## Calculated maximum gap near the Fermi level and maximum atomic spin moment of point defects in crystals that contain sulfur

For 6 point defects in crystals that contain sulfur, the maximum gap near the Fermi level and maximum atomic spin moment were calculated with PBE+D3(BJ) in GPAW 26.7.0 and are given in the table.

```
crystal	crystal structure	defect	max. gap near the Fermi level (eV)	max. spin moment of an atom (μB)
Sn2SeS3	Pm	Sn vacancy (next to 5 S and 1 Se), cell of 23 atoms	0.25	0.3
Ga4Se3S	P3m1	Fe-doped, cell of 48 atoms	0.22	2.7
ZnCdP2S6	C2	P-on-S antisite (site 2 of 3), cell of 30 atoms	1.45	0.2
ZrSn4S10	P-3m1	Sn interstitial, cell of 46 atoms	0.37	0.0
Ga3In5Se5S3	Cm	Se-on-In antisite (site 5 of 5), cell of 32 atoms	0.35	0.2
GaS	R-3m	Sn-doped, cell of 28 atoms	0.85	0.1
```

Among these crystals, the maximum gap near the Fermi level is largest for the P-on-S antisite in ZnCdP2S6 (1.45 eV) and smallest for Fe-doped Ga4Se3S (0.22 eV). In general, the maximum gap near the Fermi level is smaller where the maximum atomic spin moment is larger. An exception appears when the P-on-S antisite in ZnCdP2S6 is compared with the Sn interstitial in ZrSn4S10. With a maximum atomic spin moment of 0.2 μB against 0.0 μB, the P-on-S antisite in ZnCdP2S6 has the larger maximum atomic spin moment, while its maximum gap near the Fermi level (1.45 eV) is larger than that of the Sn interstitial in ZrSn4S10 (0.37 eV).